**Films with (11-20) faces: surface energy and mean nearest-neighbour distance**

The following table presents calculated values of the surface energy and mean nearest-neighbour distance for 17 films with (11-20) faces. The calculations were performed in MACE 0.3.16 with MACE-MPA-0+D3(BJ).

| crystal | crystal structure | film | surface energy (J/m²) | mean nearest-neighbour distance (Å) |
|---|---|---|---|---|
| Cd2TeSe(11-20) | R3m | 6.8 Å | 0.38 | 2.67 |
| MgHgTeSe(11-20) | R3m | 6.7 Å | 0.37 | 2.64 |
| ZnTe(11-20) | wurtzite | 6.5 Å | 0.38 | 2.61 |
| GaAlAs2(11-20) | P3m1 | 4.0 Å | 0.79 | 2.43 |
| AlInP2(11-20) | R3m | 8.0 Å | 0.88 | 2.39 |
| Gd2SeO2(11-20) | P-3m1 | 7.7 Å | 1.44 | 2.35 |
| GaP(11-20) | wurtzite | 7.8 Å | 0.92 | 2.33 |
| MgS2(11-20) | R-3m | 5.9 Å | 0.91 | 2.23 |
| SrMg2CO(11-20) | P3m1 | 3.7 Å | 1.02 | 2.13 |
| LaAgO2(11-20) | P6_3/mmc | 5.8 Å | 0.99 | 2.12 |
| Al2TeC(11-20) | R3m | 9.1 Å | 0.65 | 2.10 |
| GaInN2(11-20) | R-3m | 6.3 Å | 1.69 | 2.01 |
| Al2CS(11-20) | P3m1 | 6.9 Å | 1.39 | 2.00 |
| Al2PN(11-20) | P3m1 | 6.9 Å | 0.95 | 1.96 |
| Al2CO(11-20) | P-6m2 | 8.6 Å | 1.63 | 1.94 |
| ZnO(11-20) | wurtzite | 6.6 Å | 1.24 | 1.93 |
| ZnSiN2(11-20) | P3m1 | 7.7 Å | 1.45 | 1.77 |

The mean nearest-neighbour distance ranges from 1.77 Å for ZnSiN2(11-20) to 2.67 Å for Cd2TeSe(11-20). On the whole, the mean nearest-neighbour distance is smaller where the surface energy is higher. Gd2SeO2(11-20) departs from this tendency: its surface energy is higher than that of Al2TeC(11-20) (1.44 J/m² against 0.65 J/m²), yet its mean nearest-neighbour distance is larger (2.35 Å against 2.10 Å). A similar surface energy, 1.44 J/m² for Gd2SeO2(11-20) and 1.45 J/m² for ZnSiN2(11-20), does not imply a similar mean nearest-neighbour distance: the values are 2.35 Å and 1.77 Å.